**Computed distance to the site's neighbours, change in volume per atom, substitution energy and density of states near the Fermi level of point defects in crystals that contain gallium**

The table lists 9 point defects in crystals that contain gallium together with their distance to the site's neighbours, change in volume per atom, substitution energy and density of states near the Fermi level. All values were calculated with r2SCAN in VASP.

```json
[
  {"crystal": "Ga2SbAs", "crystal structure": "R3m", "defect": "Al-doped, cell of 28 atoms", "mean distance to neighbours (Å)": 2.560, "change in volume (%)": -0.1, "substitution energy (eV)": -0.2, "DOS within 0.4 eV of the Fermi level (states/eV per atom)": 0.0},
  {"crystal": "Ga3PN2", "crystal structure": "P3m1", "defect": "Si-doped, cell of 36 atoms", "mean distance to neighbours (Å)": 1.764, "change in volume (%)": 0.1, "substitution energy (eV)": 0.0, "DOS within 0.4 eV of the Fermi level (states/eV per atom)": 0.1},
  {"crystal": "Ga2SbP", "crystal structure": "P3m1", "defect": "Mg-doped, cell of 36 atoms", "mean distance to neighbours (Å)": 2.612, "change in volume (%)": 0.5, "substitution energy (eV)": -0.7, "DOS within 0.4 eV of the Fermi level (states/eV per atom)": 0.1},
  {"crystal": "SrAl2GaAs", "crystal structure": "P3m1", "defect": "Ge-doped, cell of 30 atoms", "mean distance to neighbours (Å)": 2.537, "change in volume (%)": -0.3, "substitution energy (eV)": -0.5, "DOS within 0.4 eV of the Fermi level (states/eV per atom)": 0.2},
  {"crystal": "YGa5Co", "crystal structure": "P4/mmm", "defect": "Fe-doped, cell of 28 atoms", "mean distance to neighbours (Å)": 2.438, "change in volume (%)": 0.2, "substitution energy (eV)": 0.7, "DOS within 0.4 eV of the Fermi level (states/eV per atom)": 0.3},
  {"crystal": "GaIn2Te3", "crystal structure": "P-3m1", "defect": "S-doped, cell of 24 atoms", "mean distance to neighbours (Å)": 2.959, "change in volume (%)": -2.4, "substitution energy (eV)": 0.0, "DOS within 0.4 eV of the Fermi level (states/eV per atom)": 0.4},
  {"crystal": "Al2GaInSb4", "crystal structure": "P222", "defect": "Ti-doped, cell of 32 atoms", "mean distance to neighbours (Å)": 2.896, "change in volume (%)": 0.8, "substitution energy (eV)": -0.2, "DOS within 0.4 eV of the Fermi level (states/eV per atom)": 0.4},
  {"crystal": "GaCuSn2O6", "crystal structure": "R3", "defect": "Hg-doped, cell of 40 atoms", "mean distance to neighbours (Å)": 2.377, "change in volume (%)": 2.4, "substitution energy (eV)": 3.7, "DOS within 0.4 eV of the Fermi level (states/eV per atom)": 0.6},
  {"crystal": "MnGaCo2", "crystal structure": "Heusler", "defect": "Cu-doped, cell of 32 atoms", "mean distance to neighbours (Å)": 2.417, "change in volume (%)": 1.0, "substitution energy (eV)": 0.8, "DOS within 0.4 eV of the Fermi level (states/eV per atom)": 0.7}
]
```

The density of states near the Fermi level and the substitution energy tend to move together. A crystal with a higher density of states near the Fermi level usually has a higher substitution energy as well. The tendency does not hold everywhere. Take Ti-doped Al2GaInSb4 and Si-doped Ga3PN2. The density of states near the Fermi level of Ti-doped Al2GaInSb4 is 0.4 states/eV per atom and that of Si-doped Ga3PN2 is 0.1 states/eV per atom, so Ti-doped Al2GaInSb4 has the higher density of states near the Fermi level. Even so, the substitution energy of Ti-doped Al2GaInSb4 is lower than that of Si-doped Ga3PN2, −0.2 eV compared with 0.0 eV.

The 3 crystals that contain antimony have a mean density of states near the Fermi level of 0.2 states/eV per atom. For the rest, the mean is 0.4 states/eV per atom. The density of states near the Fermi level is highest for Cu-doped MnGaCo2 (0.7 states/eV per atom) and lowest for Al-doped Ga2SbAs (0.0 states/eV per atom).

The defects have no charge. When atoms are added or removed, they are exchanged with the pure elements, and the energies are given on that basis.